### Band gaps for a set of crystals that contain titanium

Values of band gaps for 11 crystals that contain titanium are given below. They were calculated with VASP 6.6.1 at the DD-RSH-CAM level. Structures were taken from an earlier relaxation with HSE06. Mean atomic mass comes from the chemical formula, not from the calculations.

```
crystal           band gap (eV)  mean atomic mass (u)
TiSnO4 (I-4m2)             5.28                  38.4
PbTiO3 (P4mm)              4.07                  60.6
BaTiO3 (Amm2)              5.04                  46.6
SrTiO3 (I4/mcm)            4.44                  36.7
Li8TiSnO8 (Amm2)           7.20                  19.4
TiGeO4 (I-4m2)             5.39                  30.7
TiPbS3 (P4mm)              1.44                  70.2
TiSiO4 (I-4m2)             5.04                  23.3
SrTiO3 (R-3c)              4.26                  36.7
TiO2 (I4_1/amd)            4.60                  26.6
TiO2 (Fd-3m)               7.56                  26.6
```

The band gap and the mean atomic mass tend to move in opposite directions in this table. Compare TiSnO4 with TiO2 (I4_1/amd). The band gap is 5.28 eV for TiSnO4 and 4.60 eV for TiO2 (I4_1/amd). The mean atomic mass is 38.4 u for TiSnO4 and 26.6 u for TiO2 (I4_1/amd), so TiSnO4 has the higher mean atomic mass despite its larger band gap. Consider TiSiO4 5.04 eV, TiGeO4 5.39 eV, TiSnO4 5.28 eV. Only one element differs, moving down a group, but the band gap goes up and down.